The table below lists the distance to the site's neighbours and change in volume per atom of 14 point defects in crystals that contain silicon. All values were calculated with MACE-MPA-0 in MACE.

| crystal | crystal structure | defect | mean distance to neighbours (Å) | change in volume (%) |
|---|---|---|---|---|
| Ni3W2Si | P6_3/mmc | 25% Nb | 2.8151 | 1.6 |
| NiSi | P2_13 | 6.25% Sn | 2.5631 | 3.0 |
| Si5Sn3 | R3m | 8.33% Sb, +1.6% biaxial strain in the (0001) plane | 2.7050 | -0.1 |
| Si5C | P-6m2 | Sn-doped, cell of 36 atoms | 2.5447 | 1.5 |
| Si3Ge5 | P3m1 | Sn-doped, cell of 48 atoms | 2.5795 | 1.3 |
| NaSi2N3 | Cmc2_1 | 16.7% Cd | 2.4424 | 0.3 |
| TaSi3C4 | P3m1 | 12.5% N | 2.0326 | -1.3 |
| Si5Ge | I-4m2 | B-doped, cell of 30 atoms | 2.0850 | -3.0 |
| SiGe2 | P3m1 | 3.12% In | 2.5626 | 1.2 |
| Si4GeC5 | Imm2 | 12.5% B | 1.7649 | -3.4 |
| ZnSiN2 | R3m | 25% B | 1.4162 | -4.6 |
| Si4Ge3C | P-43m | N-doped, cell of 32 atoms | 2.0152 | -4.5 |
| Si7C | Pmm2 | Al-doped, cell of 32 atoms | 2.4924 | 5.1 |
| TiWSi2 | P-6m2 | 25% Ga | 2.8357 | 2.8 |

As a rough trend, the change in volume per atom is larger for crystals whose distance to the site's neighbours is larger. Si5Sn3 with 8.33% Sb departs from this tendency: its distance to the site's neighbours is larger than that of Al-doped Si7C (2.7050 Å against 2.4924 Å), yet its change in volume per atom is smaller (-0.1 % against 5.1 %). Al-doped Si7C has the largest change in volume per atom in the table (5.1 %), while the smallest change in volume per atom belongs to ZnSiN2 with 25% B (-4.6 %).